Overview of the calculated outward shift of the neighbours, maximum shift of a host atom and defect formation energy of point defects in crystals that contain carbon

The table reports outward shift of the neighbours, maximum shift of a host atom and defect formation energy for 10 point defects in crystals that contain carbon. These values were not measured but calculated, with MACE-MPA-0 in MACE.

```
crystal,crystal structure,defect,mean outward shift of neighbours (Å),max. shift of a host atom (Å),defect formation energy (eV)
Zr3HfCN3,R3m,"N vacancy (site 1 of 3), cell of 31 atoms",0.03,0.039,3.27
Ta2W2CN,P2/m,"N vacancy, cell of 23 atoms",-0.02,0.047,2.03
Ta4C3,R3m,"C vacancy (site 1 of 3), cell of 27 atoms",0.01,0.051,1.35
Ti2CN,P4/mmm,"Ti vacancy (next to 4 C and 2 N), cell of 31 atoms",0.05,0.055,6.43
TaC,I4/mmm,"C vacancy, −1.6% biaxial strain in the (001) plane, cell of 31 atoms",0.05,0.071,0.09
Ti3NbCN3,R3m,"Ti vacancy (site 1 of 3), cell of 31 atoms",0.07,0.088,3.34
HfC,I4/mmm,"Hf vacancy, +0.5% biaxial strain in the (001) plane, cell of 31 atoms",0.09,0.097,8.07
WSiC2,P6_3mc,"Si vacancy, cell of 31 atoms",0.20,0.248,4.91
MoSi4C5,P3m1,"Si vacancy (site 1 of 4), cell of 39 atoms",0.24,0.294,5.24
Sc2SeC,R3m,"C vacancy, cell of 27 atoms",0.26,0.320,-0.35
```

The outward shift of the neighbours is largest for the C vacancy in Sc2SeC (0.26 Å) and smallest for the N vacancy in Ta2W2CN (-0.02 Å). Crystals with a larger maximum shift of a host atom tend to have a larger outward shift of the neighbours as well. The tendency does not hold for the N vacancy in Ta2W2CN and the N vacancy in Zr3HfCN3. With a maximum shift of a host atom of 0.047 Å, the N vacancy in Ta2W2CN exceeds the N vacancy in Zr3HfCN3 (0.039 Å), but its outward shift of the neighbours, -0.02 Å, is smaller than that of the N vacancy in Zr3HfCN3, 0.03 Å. When the table is divided into the 3 crystals that contain tantalum and the others, mean outward shifts of the neighbours of 0.01 Å and 0.13 Å are found, respectively.

All defects considered are neutral. Their energies are given for atoms exchanged with the pure elements.